For 8 crystals of four elements, the degree of spin polarisation near the Fermi level and mean nearest-neighbour distance were calculated with VASP 6.6.1 at the PBEsol level and are given in the table.

| crystal | structure | degree of spin polarisation (%) | mean nearest-neighbour distance (Å) |
|---|---|---|---|
| SrSc2FeO6 | R-3 | 100.00 | 1.985 |
| Y2TiAlO6 | Fm-3m | 35.35 | 2.009 |
| La2VZnO6 | P4/mmm | 75.64 | 2.053 |
| MgFePb2O4 | Pmmm | 65.89 | 2.086 |
| HfTiCrN3 | Imm2 | 18.72 | 2.090 |
| Fe2Ni4PdPt | Pmm2 | 61.17 | 2.503 |
| MnFeCo2Pt4 | Pmm2 | 7.68 | 2.582 |
| MnFe2Pd5Pt2 | P4mm | 27.15 | 2.642 |

The mean nearest-neighbour distance ranges from 1.985 Å for SrSc2FeO6 to 2.642 Å for MnFe2Pd5Pt2. For most crystals in the table, a larger mean nearest-neighbour distance corresponds to a lower degree of spin polarisation near the Fermi level. The trend is broken by MgFePb2O4 and Y2TiAlO6. With 2.086 Å, MgFePb2O4 has a larger mean nearest-neighbour distance than Y2TiAlO6 with 2.009 Å, but the degree of spin polarisation near the Fermi level of MgFePb2O4 (65.89 %) is higher than that of Y2TiAlO6 (35.35 %). For MgFePb2O4 and HfTiCrN3, the mean nearest-neighbour distance is nearly the same (2.086 Å, 2.090 Å), whereas the degree of spin polarisation near the Fermi level is 65.89 % for MgFePb2O4 and 18.72 % for HfTiCrN3.